The values in the table are computed ones: the surface energy, mean nearest-neighbour distance and ionisation energy of 9 films with (100) faces that contain oxygen, from PBE runs in GPAW.

| crystal | crystal structure | film | surface energy (J/m²) | mean nearest-neighbour distance (Å) | ionisation energy (eV) |
|---|---|---|---|---|---|
| SiO2(100) | P2_1 | 13.1 Å | 1.7 | 1.6028 | 6.540 |
| HfO2(100) | P4_2/mnm | 7.3 Å | 1.3 | 2.0235 | 7.558 |
| ZrTiO4(100) | P2_1 | 9.9 Å | 1.1 | 1.9503 | 7.265 |
| ZrHfO4(100) | Cmmm | 10.4 Å | 1.1 | 2.0347 | 6.922 |
| SrTiO3(100) | I4/mcm | 8.3 Å | 0.9 | 2.0145 | 6.076 |
| Mg2Ti3O8(100) | C2/m | 9.7 Å | 0.6 | 1.8886 | 6.125 |
| Zn3SO2(100) | Imm2 | 5.2 Å | 0.6 | 1.9835 | 5.995 |
| InCu3O2(100) | P2 | 4.6 Å | 0.4 | 1.9314 | 4.419 |
| NbCuO3(100) | C2/m | 7.6 Å | 0.3 | 1.8515 | 5.717 |

The ionisation energy spans the range from 4.419 eV for InCu3O2(100) to 7.558 eV for HfO2(100). The ionisation energy and the surface energy broadly move together here. Where the ionisation energy is higher, the surface energy is mostly higher too. The tendency does not hold for ZrTiO4(100) and SiO2(100). The ionisation energy of ZrTiO4(100) is higher, 7.265 eV compared with 6.540 eV, but its surface energy, 1.1 J/m², is lower than that of SiO2(100), 1.7 J/m².